We report the density, Poisson's ratio, transverse speed of sound and shear modulus of 10 crystals of space group P1 that contain sulfur. The values were obtained from MACE-MPA-0+D3(BJ) calculations in MACE 0.3.16.

```
crystal        density (g/cm³)  Poisson's ratio  transverse speed of sound (km/s)  shear modulus (GPa)
Cd5Hg3Te6SeS             6.423            0.364                               1.4                 12.2
Mg5ZnHg2Te4S4            4.617            0.373                               1.5                 11.1
MgZn5Hg2Te4S4            5.654            0.366                               1.6                 14.1
In2CdSe3S                5.189            0.308                               1.7                 14.7
Zn2Ag4Si2S5O3            4.909            0.372                               1.8                 15.6
Sn4S7O                   4.816            0.382                               2.0                 18.6
Ge2SnS4O2                3.685            0.293                               2.0                 14.8
Ge2SnS5O                 3.558            0.289                               2.0                 14.6
Li2SnS2O                 3.300            0.321                               2.3                 17.3
NaLiY2S4                 3.380            0.233                               3.3                 36.8
```

Across the table, the density spans from 3.300 g/cm³ for Li2SnS2O up to 6.423 g/cm³ for Cd5Hg3Te6SeS. A higher transverse speed of sound generally goes with a lower density, although not in every case. In2CdSe3S and Mg5ZnHg2Te4S4 run against this tendency. In2CdSe3S has the higher transverse speed of sound of the two (1.7 km/s against 1.5 km/s), yet its density is higher (5.189 g/cm³ against 4.617 g/cm³). The 3 crystals that contain tellurium have a mean density of 5.565 g/cm³, compared with 4.120 g/cm³ for the others.